**Crystals that contain tungsten: calculated Poisson's ratio, elastic constant C13, elastic constant C44 and elastic constant C12**

The values in the table were obtained from PET-OMat-S calculations in UPET and cover the Poisson's ratio, elastic constant C13, elastic constant C44 and elastic constant C12 of 14 crystals that contain tungsten.

| crystal | Poisson's ratio | C13 (GPa) | C44 (GPa) | C12 (GPa) |
|---|---|---|---|---|
| VW2Si5Ge (I4mm) | 0.1970 | 94 | 164.68 | 148.71 |
| Cu5W (P6_322) | 0.3710 | 109 | 28.97 | 140.47 |
| Ti4WCN4 (P3m1) | 0.2622 | 111 | 92.01 | 135.80 |
| Nb2W2C3 (I4/mmm) | 0.2654 | 128 | 130.67 | 150.38 |
| ZrVWC2 (R3m) | 0.2753 | 146 | 103.92 | 107.89 |
| ZrTi2WC4 (R-3m) | 0.2211 | 153 | 193.94 | 139.94 |
| WP (WC type) | 0.2411 | 155 | 170.90 | 122.00 |
| Zr2W2C3 (R3m) | 0.3146 | 166 | 68.36 | 130.28 |
| CrW4 (R-3m) | 0.3001 | 192 | 128.01 | 189.96 |
| Nb2W3Mo3 (R-3m) | 0.3229 | 193 | 114.54 | 178.43 |
| CrW3Mo2N6 (R3) | 0.2328 | 198 | 268.70 | 209.02 |
| W3Mo5N8 (P3m1) | 0.2597 | 207 | 211.87 | 239.21 |
| CrWMoC2 (R3m) | 0.3700 | 220 | 53.61 | 189.42 |
| Zr2WN3 (P-3m1) | 0.3400 | 222 | 179.56 | 214.66 |

The Poisson's ratio ranged from 0.1970 for VW2Si5Ge to 0.3710 for Cu5W, so these two crystals had the lowest and the highest Poisson's ratio in the set. Crystals with a higher Poisson's ratio mostly had a lower elastic constant C44. Comparing Zr2WN3 with Ti4WCN4 went against the tendency: the Poisson's ratio of Zr2WN3 was higher (0.3400 against 0.2622), yet its elastic constant C44 was higher (179.56 GPa against 92.01 GPa). For Ti4WCN4 and W3Mo5N8, the Poisson's ratio was almost the same (0.2622 and 0.2597), while the elastic constant C44 was clearly different (92.01 GPa and 211.87 GPa).